**Results for maximum atomic spin moment and gap between filled and empty levels of point defects in crystals that contain oxygen**

The table lists the maximum atomic spin moment and gap between filled and empty levels of 6 point defects in crystals that contain oxygen, as calculated with MGGAC in VASP. Prior to these calculations, all structures were relaxed with HSE06.

```
crystal,crystal structure,defect,max. spin moment of an atom (μB),gap between filled and empty levels (eV)
SiO2,I-42d,12.5% Bi,0.182,0.837
Li2O,Pnma,"Cd-doped, cell of 48 atoms",0.283,0.449
MgO,rock salt,6.25% Nb,2.128,1.634
CaSiO3,cubic perovskite,"H-doped, cell of 40 atoms",0.195,1.038
In2Si2O7,C2/m,"Fe-doped, cell of 44 atoms",3.269,1.102
Sr3V2O8,R-3m,"P-doped, cell of 52 atoms",0.360,1.313
```

Where the maximum atomic spin moment is larger, the gap between filled and empty levels is mostly larger too. This tendency is not followed by Cd-doped Li2O and SiO2 with 12.5% Bi. Although Cd-doped Li2O has the larger maximum atomic spin moment (0.283 μB, compared with 0.182 μB for SiO2 with 12.5% Bi), its gap between filled and empty levels of 0.449 eV is smaller than the 0.837 eV of SiO2 with 12.5% Bi. Of all entries, MgO with 6.25% Nb has the largest gap between filled and empty levels, at 1.634 eV, while Cd-doped Li2O has the smallest, at 0.449 eV.